This table covers 6 single layers. For each, it gives the electron affinity, ionisation energy and net spin moment per atom. We calculated them with r2SCAN+rVV10 in VASP 6.6.1. These calculations start from structures relaxed beforehand with r2SCAN.

| crystal | electron affinity (eV) | ionisation energy (eV) | net moment per atom (μB) |
|---|---|---|---|
| FeCl3 | 6.555 | 7.8 | 1.2 |
| VClO | 5.549 | 5.8 | 0.7 |
| VBrO | 5.310 | 5.5 | 0.7 |
| VCl3 | 6.120 | 6.6 | 0.5 |
| TiBr3 | 4.923 | 5.5 | 0.2 |
| TiCl3 | 5.104 | 5.7 | 0.2 |

There is a trend between the electron affinity and the net spin moment per atom. Crystals with a larger electron affinity mostly show a larger net spin moment per atom. An exception is VCl3. Its electron affinity of 6.120 eV is larger than the 5.310 eV of VBrO. Its net spin moment per atom of 0.5 μB is smaller than the 0.7 μB of VBrO.